Table of density and volume per atom for crystals that contain magnesium

The table lists 13 crystals that contain magnesium. For each one it gives the density and volume per atom. All values were calculated with PBE in the unnamed code.

| crystal | structure | density (g/cm³) | volume per atom (Å³) |
|---|---|---|---|
| MgSi2N2 | R-3m | 1.6 | 22.23 |
| MgS | P4_2/mbc | 1.9 | 24.10 |
| MgSi3N2 | Fmmm | 2.1 | 17.97 |
| Mg2C | Fmmm | 2.2 | 15.04 |
| MgSi3N | P4mm | 2.8 | 14.34 |
| Mg3ZnS4 | Cmmm | 3.1 | 17.60 |
| MgO | NiAs type | 3.4 | 9.93 |
| Mg2Sn | Fm-3m | 3.5 | 26.39 |
| Mg2ZnO3 | Immm | 4.6 | 9.80 |
| Mg3Zn2O5 | I4/mmm | 4.8 | 9.85 |
| Mg3CdSe4 | I4/mmm | 4.8 | 21.67 |
| MgCd2SO2 | I4/mmm | 5.2 | 16.51 |
| MgSn6N | R-3 | 6.2 | 25.11 |

The density spans from 1.6 g/cm³ for MgSi2N2 to 6.2 g/cm³ for MgSn6N. Knowing the density of a crystal in this table does not help you guess its volume per atom. The density follows from two numbers: the mean atomic mass and the volume per atom. Divide the first by the second. With u and Å³, a factor of 1.6605 gives g/cm³. Of the crystals listed, 3 contain silicon. Their density averages 2.2 g/cm³, against 4.0 g/cm³ for the others.